This brief covers 19 crystals that contain tin. The density and volume per atom in the table come from my MACE-MPA-0 calculations in MACE. The mean atomic mass is not a calculated result. It follows directly from the formula.

```
crystal	density (g/cm³)	volume per atom (Å³)	mean atomic mass (u)
Li2Sn2O5 (Ccc2)	3.9	15.71	37
Y4Ti3SnO14 (R-3m)	5.2	12.32	38
Mg3CdSn2O8 (Imm2)	5.2	12.58	39
LaTiAlSnO6 (F-43m)	6.1	11.68	43
MgZn9Sn2O12 (P31m)	5.4	13.33	43
Al2SnPbO6 (R3)	7.0	11.37	48
ZnSn2O5 (Cmcm)	5.9	13.54	48
Zn2SnO3 (I-4m2)	5.7	14.43	50
NbSn3S8 (R-3m)	4.1	23.67	59
HfSnO4 (P2_1/m)	8.4	11.97	60
Mn5NiGeSn (Amm2)	8.2	13.32	66
SiGe2Sn (Cm)	4.8	25.03	73
LiPd2Sn (Heusler)	8.8	15.99	85
Cu6Sn5 (C2/c)	8.0	18.29	89
Nb6SnPb (Pm-3)	9.6	19.16	110
Cu3Au5Sn8 (C2/m)	10.0	22.14	133
CuAu3Sn4 (C2/m)	10.3	22.75	141
SnPb (CsCl type)	9.1	29.59	163
HfAu2Sn (Heusler)	14.1	20.42	173
```

I see a tendency for a larger volume per atom to go with a higher mean atomic mass. It is not without exceptions. I note an exception in Li2Sn2O5 and HfSnO4. The volume per atom is 15.71 Å³ for Li2Sn2O5 and 11.97 Å³ for HfSnO4, and the mean atomic mass is 37 u and 60 u, so the mean atomic mass of Li2Sn2O5 is lower. I find the largest volume per atom for SnPb (29.59 Å³) and the smallest for Al2SnPbO6 (11.37 Å³). Mean volume per atom: 12.99 Å³ for the 9 crystals that contain oxygen, 21.04 Å³ for all others.